### Table of Poisson's ratio and minimum optical phonon frequency for crystals of two elements

The table lists the Poisson's ratio and minimum optical phonon frequency of 11 crystals of two elements, calculated with MACE-MPA-0 in MACE 0.3.16. Unlike the other columns, the mean atomic mass is fixed by the formula and was not calculated.

| crystal | Poisson's ratio | mean atomic mass (u) | min. optical phonon at Γ (cm⁻¹) |
|---|---|---|---|
| Sc4O (Pm-3m) | 0.25 | 39 | 157.2 |
| CrAl5 (P6_322) | 0.25 | 31 | 120.2 |
| Si5Ge9 (R3m) | 0.26 | 57 | 40.6 |
| Co3Pt (Cu3Au type) | 0.27 | 93 | 94.5 |
| GaP (R-3m) | 0.29 | 50 | 77.2 |
| ZnFe5 (Cmmm) | 0.32 | 57 | 96.5 |
| VCu3 (Pmmn) | 0.32 | 60 | 111.2 |
| V7Ru (I4/mmm) | 0.36 | 57 | 157.8 |
| Fe3As (Pm-3n) | 0.37 | 61 | 75.3 |
| Cu5W (P6_322) | 0.37 | 84 | 57.8 |
| HfNb3 (P2/m) | 0.43 | 114 | 66.9 |

On the whole, the Poisson's ratio tends to be higher where the mean atomic mass is higher. Co3Pt does not follow this pattern: its mean atomic mass is higher than that of V7Ru (93 u against 57 u), yet its Poisson's ratio is lower (0.27 against 0.36).